## Calculated outward shift of the neighbours, maximum shift of a host atom and defect formation energy of point defects in crystals that contain tellurium

Using CP2K with PBE+D4, the outward shift of the neighbours, maximum shift of a host atom and defect formation energy were calculated for 6 point defects in crystals that contain tellurium, and the table below gives the values.

```
crystal       crystal structure                                                defect  mean outward shift of neighbours (Å)  max. shift of a host atom (Å)  defect formation energy (eV)
Cd5HgTe3S3                   Pm            Cd vacancy (site 2 of 5), cell of 23 atoms                                 −0.37                           1.26                           2.3
ZnCd2Te2Se                 P3m1                          Zn vacancy, cell of 23 atoms                                 −0.20                           0.45                           2.2
Cd8Te6SeS                  Pmm2  Cd vacancy (next to 1 Se and 3 Te), cell of 31 atoms                                 −0.37                           0.42                           2.5
BiSb3Te6                     Cm            Sb vacancy (site 2 of 3), cell of 29 atoms                                 −0.11                           0.31                           1.3
Cd3Hg2Te3Se2                R3m    Te-on-Se antisite (next to 4 Cd), cell of 30 atoms                                  0.13                           0.14                           0.1
Cd4Te2SeS                   R3m                    S-on-Se antisite, cell of 32 atoms                                 −0.08                           0.11                          −0.2
```

In most cases, a crystal with a larger maximum shift of a host atom has a smaller outward shift of the neighbours. Compared with the Cd vacancy in Cd8Te6SeS, the Zn vacancy in ZnCd2Te2Se has the larger maximum shift of a host atom (0.45 Å against 0.42 Å). Even so, its outward shift of the neighbours is larger: −0.20 Å against −0.37 Å. The maximum shift of a host atom spans from 0.11 Å for the S-on-Se antisite in Cd4Te2SeS up to 1.26 Å for the Cd vacancy in Cd5HgTe3S3. In what follows, defects are neutral, and each energy assumes that atoms are exchanged with the pure elements.